Values of mean nearest-neighbour distance, work function and surface energy in films with (100) faces that contain copper

This table covers 13 films with (100) faces that contain copper. Their mean nearest-neighbour distance, work function and surface energy were obtained from calculations with PBE in GPAW 26.7.0.

| crystal | crystal structure | film | mean nearest-neighbour distance (Å) | work function (eV) | surface energy (J/m²) |
|---|---|---|---|---|---|
| CuS2(100) | Pnnm | 7.1 Å | 2.1433 | 5.12 | 0.439 |
| CuBiTeO(100) | P4/nmm | 4.1 Å | 2.2848 | 3.83 | 0.238 |
| CuBiSeO(100) | P4/nmm | 5.9 Å | 2.3154 | 3.97 | 0.457 |
| NiCu5(100) | C2/m | 11.4 Å | 2.5057 | 4.49 | 1.575 |
| Al4CuRu(100) | I422 | 6.0 Å | 2.5145 | 4.27 | 1.606 |
| Al4CuRh(100) | I422 | 12.1 Å | 2.5195 | 4.23 | 1.488 |
| Cu2Sb(100) | P4/nmm | 4.0 Å | 2.5269 | 4.78 | 0.645 |
| BaCoCuAs2(100) | I-4m2 | 8.3 Å | 2.5345 | 3.69 | 0.599 |
| LaCu2Ge2(100) | I4/mmm | 8.5 Å | 2.5892 | 3.91 | 1.274 |
| AlCu(100) | C2/m | 4.3 Å | 2.6254 | 4.41 | 0.859 |
| Cu3Sn(100) | Pmmn | 4.3 Å | 2.6339 | 4.43 | 0.850 |
| Cu2AgAuSn2(100) | I4mm | 8.4 Å | 2.6714 | 4.33 | 0.700 |
| ZrInCuBi(100) | P4/nmm | 4.2 Å | 2.7531 | 4.38 | 0.555 |

Across the table, the surface energy and the mean nearest-neighbour distance vary without a recognizable connection. The mean nearest-neighbour distance is largest for ZrInCuBi(100), with 2.7531 Å, and smallest for CuS2(100), with 2.1433 Å.